The table below covers 13 films with (10-10) faces. The density of states near the Fermi level and work function in it were calculated with PBE, using GPAW. Before these calculations, the crystal structures had already been relaxed with PBEsol.

| crystal | crystal structure | film | DOS within 0.2 eV of the Fermi level (states/eV per atom) | work function (eV) |
|---|---|---|---|---|
| Hf2TiC3(10-10) | P-3m1 | 8.3 Å | 0.542 | 3.61 |
| Hf(10-10) | hcp | 11.0 Å | 1.261 | 3.91 |
| TaN(10-10) | NiAs type | 10.0 Å | 0.364 | 4.29 |
| In3Ni2(10-10) | P-3m1 | 11.3 Å | 0.497 | 4.39 |
| FeCo(10-10) | R-3m | 3.6 Å | 1.073 | 3.49 |
| VP(10-10) | NiAs type | 10.7 Å | 0.864 | 4.72 |
| AuPt(10-10) | R-3m | 4.1 Å | 0.974 | 5.52 |
| TaCu(10-10) | R-3m | 6.4 Å | 0.954 | 4.57 |
| Zr(10-10) | – | 11 Å, Zr at the surface | 1.403 | 3.81 |
| Zr3PN2(10-10) | – | 8 Å, P at the surface | 0.458 | 4.84 |
| CdAuSn2(10-10) | – | 12 Å, Sn at the surface | 0.381 | 4.03 |
| Hf3W(10-10) | – | 11 Å, W at the surface | 1.389 | 4.64 |
| VSe(10-10) | NiAs type | 12.7 Å | 0.998 | 4.52 |

For density of states near the Fermi level and work function, there's no clear pattern across the table. Among these crystals, Zr(10-10) has the highest density of states near the Fermi level, 1.403 states/eV per atom, while TaN(10-10) has the lowest, 0.364 states/eV per atom. If you look at Zr(10-10) and Hf3W(10-10), the density of states near the Fermi level is close, 1.403 states/eV per atom versus 1.389 states/eV per atom, but the work function is 3.81 eV versus 4.64 eV, which is a clear difference.